### Ionisation energy, minimum direct gap and electron affinity of films that contain arsenic, calculated values

For 6 films that contain arsenic, the ionisation energy, minimum direct gap and electron affinity listed here were obtained from calculations with MS2, carried out in GPAW. These calculations start from structures that had been relaxed with r2SCAN.

| crystal | crystal structure | film | ionisation energy (eV) | minimum direct gap (eV) | electron affinity (eV) |
|---|---|---|---|---|---|
| AlGa2As3(010) | Imm2 | 12.1 Å | 5.3 | 1.7 | 4.23 |
| Al2GaAs3(11-20) | P3m1 | 8.0 Å | 5.5 | 1.7 | 4.12 |
| TiRhAs(110) | half-Heusler | 4.1 Å | 4.2 | 0.5 | 3.83 |
| GaAs(001) | Pa-3 | 3.5 Å | 5.7 | 2.1 | 3.83 |
| AlGa4As5(11-20) | R3m | 4.0 Å | 5.5 | 2.1 | 3.65 |
| In2SbAs(11-20) | P3m1 | 4.4 Å | 5.3 | 1.6 | 3.65 |

Averaged over the 3 crystals that contain aluminium, the electron affinity amounts to 4.00 eV. For the others, the average is 3.77 eV. The values of the electron affinity and those of the ionisation energy vary independently of one another, as far as this table shows.